Below are 9 crystals that contain manganese with their maximum atomic spin moments. The values come from PBE calculations run in FLEUR. The structures were relaxed with a different method, PBEsol, before these calculations. The mean atomic mass is not a calculated result. It follows from the chemical formula.

| crystal | structure | max. spin moment of an atom (μB) | mean atomic mass (u) |
|---|---|---|---|
| MnFeB8 | P2/m | 0.527 | 19.7 |
| MnFe3 | R-3m | 2.037 | 55.6 |
| SrCaMn2O6 | Fm-3m | 2.474 | 33.4 |
| Mn2Fe3Co3 | R-3m | 2.587 | 56.8 |
| MnFeCoGe | F-43m | 2.623 | 60.6 |
| MnFe2Ni12Pt | R-3m | 3.026 | 66.6 |
| Mn2ZnNi3 | P4/mmm | 3.418 | 58.6 |
| Mn2PI | P3m1 | 3.779 | 66.9 |
| Mn7Pd6Pt | P4/mmm | 3.924 | 87.0 |

In most pairs of crystals, the one with the larger maximum atomic spin moment also has the higher mean atomic mass. Compare SrCaMn2O6 with MnFe3. With 2.474 μB against 2.037 μB, SrCaMn2O6 has the larger maximum atomic spin moment. Its mean atomic mass, however, is lower, at 33.4 u against 55.6 u. Of the crystals listed, 5 contain iron. Their mean maximum atomic spin moment is 2.160 μB, while the remaining crystals average 3.399 μB.